Computed band gap, electron affinity and ionisation energy of some films with (100) faces

The table below lists the band gap, electron affinity and ionisation energy of 7 films with (100) faces, as calculated with LDA in SIESTA 5.4.2. The calculations use structures that had previously been relaxed with PBE.

```
crystal         crystal structure             film  band gap (eV)  electron affinity (eV)  ionisation energy (eV)
Zn4CdS5(100)                I-4m2            5.9 Å            2.1                   3.941                    6.07
AlGa2Sb3(100)                Imm2            8.8 Å            0.7                   4.008                    4.74
Al2Ga3As5(100)               Imm2            6.1 Å            0.3                   4.934                    5.28
Si2Sn(100)                  I-4m2  8.3 Å, H-capped            0.8                   3.791                    4.57
Mg3ZnO4(100)               I4/mmm            8.5 Å            2.5                   2.575                    5.09
SiGe5(100)                  I-4m2  6.1 Å, H-capped            1.2                   3.464                    4.71
Al5AsP4(100)                  I-4            8.8 Å            0.5                   4.666                    5.21
```

No crystal in the table exceeds Mg3ZnO4(100) in band gap, which reaches 2.5 eV there, and none falls below Al2Ga3As5(100), at 0.3 eV. As a rule, though not always, the crystals whose electron affinity is larger are those whose band gap is smaller. An exception is Zn4CdS5(100): its electron affinity is larger than that of Si2Sn(100) (3.941 eV against 3.791 eV), yet its band gap is larger (2.1 eV against 0.8 eV).